### Crystals that contain sulfur: band gaps

This table contains 10 crystals that contain sulfur. Their band gaps were not taken from experiment but calculated with G0W0@PBE in VASP. Relaxed structures from r2SCAN+D3(BJ) served as input for the calculations reported here. The mean atomic mass listed in the table follows from the formula of each crystal rather than from the computed results.

| crystal | band gap (eV) | mean atomic mass (u) |
|---|---|---|
| ZrHfSnS6 (P3m1) | 1.784 | 64.5 |
| ScInS3 (P3m1) | 2.634 | 51.2 |
| W3MoSe4S4 (Pm) | 1.256 | 91.0 |
| W2Se3S (Cm) | 1.433 | 106.1 |
| W2SeS3 (P2_1/m) | 1.339 | 90.5 |
| InBiS3 (Cm) | 1.768 | 84.0 |
| ZrS2 (CdI2 type) | 1.709 | 51.8 |
| Hf2Se3S (P3m1) | 1.168 | 104.3 |
| Bi2S3 (R-3m) | 1.094 | 102.8 |
| W3MoTe3SeS4 (Pm) | 1.006 | 103.1 |

For most crystals in the table, a larger band gap is accompanied by a lower mean atomic mass. Against this tendency, the mean atomic mass of W2Se3S (106.1 u) is higher than that of Bi2S3 (102.8 u), even though the band gap of W2Se3S (1.433 eV) is larger than that of Bi2S3 (1.094 eV).

Calculations of this kind do not show whether all of these crystals can be made. Some of them exist only on paper.